# Gallium-doped crystals: substitution energy and change in volume per atom

The table gives calculated values for 18 gallium-doped crystals. It shows the substitution energy and change in volume per atom. We used SevenNet-0 in SevenNet for all of them.

| crystal | crystal structure | defect | substitution energy (eV) | change in volume (%) |
|---|---|---|---|---|
| InF3 | R-3c | Ga-doped, cell of 32 atoms | -0.27 | -3.369 |
| SiGe4Sn5 | R3m | Ga-doped, cell of 30 atoms | -0.14 | -1.841 |
| Si3Sn | P3m1 | Ga-doped, cell of 36 atoms | -0.38 | -1.140 |
| Si6GeSn | P-42m | Ga-doped, cell of 32 atoms | -0.28 | -0.987 |
| Ti | hcp | Ga-doped, cell of 36 atoms | -1.47 | -0.743 |
| Zn2SiSnO6 | R3 | Ga-doped, cell of 40 atoms | -0.12 | -0.660 |
| Li9Al4 | C2/m | Ga-doped, cell of 26 atoms | -0.38 | -0.520 |
| TiAl | P4/mmm | Ga-doped, cell of 32 atoms | -0.14 | -0.207 |
| CaAg | Cmcm | Ga-doped, cell of 24 atoms | -0.13 | -0.105 |
| Si7Ge | Cm | Ga-doped, cell of 32 atoms | 0.16 | 0.135 |
| Co2NiSi6 | P-3m1 | Ga-doped, cell of 36 atoms | 0.12 | 0.341 |
| SiGe | zinc blende | Ga-doped, cell of 32 atoms | -0.05 | 0.385 |
| ZrCuSi2 | P4/nmm | Ga-doped, cell of 32 atoms | 0.48 | 0.527 |
| ScAlO3 | R32 | Ga-doped, cell of 40 atoms | 2.82 | 0.842 |
| SiC | Pmm2 | Ga-doped, +2.4% biaxial strain in the (010) plane, cell of 32 atoms | -3.51 | 1.483 |
| GeO2 | P4_2/mnm | Ga-doped, cell of 24 atoms | 1.24 | 1.751 |
| Si3GeO8 | Pmmm | Ga-doped, cell of 48 atoms | 3.75 | 1.978 |
| C | Ia-3 | Ga-doped, cell of 32 atoms | 4.65 | 4.498 |

Ga-doped C has the largest change in volume per atom in the table, at 4.498 %. Ga-doped InF3 has the smallest change in volume per atom, at -3.369 %. The substitution energy and the change in volume per atom tend to rise together. A crystal with a higher substitution energy usually has a larger change in volume per atom too.

Compare Ga-doped Zn2SiSnO6 with Ga-doped SiC. The substitution energy is higher for Ga-doped Zn2SiSnO6 (-0.12 eV) than for Ga-doped SiC (-3.51 eV). But the change in volume per atom of Ga-doped Zn2SiSnO6 (-0.660 %) is smaller than that of Ga-doped SiC (1.483 %). Of the crystals in the table, 4 contain tin. On average, their change in volume per atom is -1.157 %. For the remaining ones it is 0.500 %. The defects carry no charge. Their energies count atoms as exchanged with the pure elements.